# Computed minimum optical phonon frequency and elastic constant C44 for a set of crystals that contain indium

The table lists the minimum optical phonon frequency and elastic constant C44 of 8 crystals that contain indium, all calculated with PET-MAD-S 1.6 in UPET.

| crystal | min. optical phonon at Γ (cm⁻¹) | C44 (GPa) |
|---|---|---|
| YGa2InN4 (P3m1) | 52 | 13.63 |
| BaZrIn6 (P4/mmm) | 25 | 32.66 |
| In4AsN3 (P-43m) | 89 | 56.43 |
| Y3Sc2InN6 (P3m1) | 78 | 104.56 |
| Al4InAs3P2 (R3m) | 44 | 33.86 |
| In5Sb4As (R3m) | 27 | 19.09 |
| Y2ScInN4 (R-3m) | 97 | 89.40 |
| ScIn5N6 (P3m1) | 49 | 49.17 |

The minimum optical phonon frequency ranges from 25 cm⁻¹ for BaZrIn6 to 97 cm⁻¹ for Y2ScInN4. There is a tendency for the elastic constant C44 to be higher in crystals whose minimum optical phonon frequency is higher. YGa2InN4 and BaZrIn6 go against the tendency. With 52 cm⁻¹ against 25 cm⁻¹, the minimum optical phonon frequency of YGa2InN4 is higher, while its elastic constant C44, 13.63 GPa, is lower than that of BaZrIn6, 32.66 GPa. A mean minimum optical phonon frequency of 73 cm⁻¹ holds for the 5 crystals that contain nitrogen, against 32 cm⁻¹ for the rest.